# Mean nearest-neighbour distance, elastic constant C44 and longitudinal speed of sound of crystals that contain osmium

This table contains 11 crystals that contain osmium together with their mean nearest-neighbour distance, elastic constant C44 and longitudinal speed of sound, each calculated with PET-MAD-S 1.6 as implemented in UPET.

| crystal | structure | mean nearest-neighbour distance (Å) | C44 (GPa) | longitudinal speed of sound (km/s) |
|---|---|---|---|---|
| OsSi | CsCl type | 2.54 | 142.6 | 5.56 |
| TiOs | CsCl type | 2.68 | 74.7 | 5.04 |
| LaOs4Bi12 | Im-3 | 2.78 | 31.0 | 3.35 |
| HfOs | CsCl type | 2.81 | 87.3 | 4.40 |
| ZrOs | CsCl type | 2.83 | 56.0 | 4.53 |
| LuYCuOs | F-43m | 2.93 | 42.8 | 3.73 |
| LuYZnOs | F-43m | 2.96 | 44.1 | 3.65 |
| YMgScOs | F-43m | 2.98 | 25.7 | 4.28 |
| LuYAgOs | F-43m | 3.00 | 38.4 | 3.55 |
| LuYMgOs | F-43m | 3.03 | 25.9 | 3.63 |
| LaYMgOs | F-43m | 3.13 | 16.9 | 3.36 |

For most pairs of crystals in the table, the one with the larger mean nearest-neighbour distance has the lower elastic constant C44. LuYZnOs and LaOs4Bi12 do not follow this trend. LuYZnOs has the larger mean nearest-neighbour distance (2.96 Å against 2.78 Å), but its elastic constant C44 is higher (44.1 GPa against 31.0 GPa). The mean nearest-neighbour distance ranges from 2.54 Å for OsSi to 3.13 Å for LaYMgOs.

The calculations give no information on the synthesizability of all of these crystals. Several exist only as computed structures.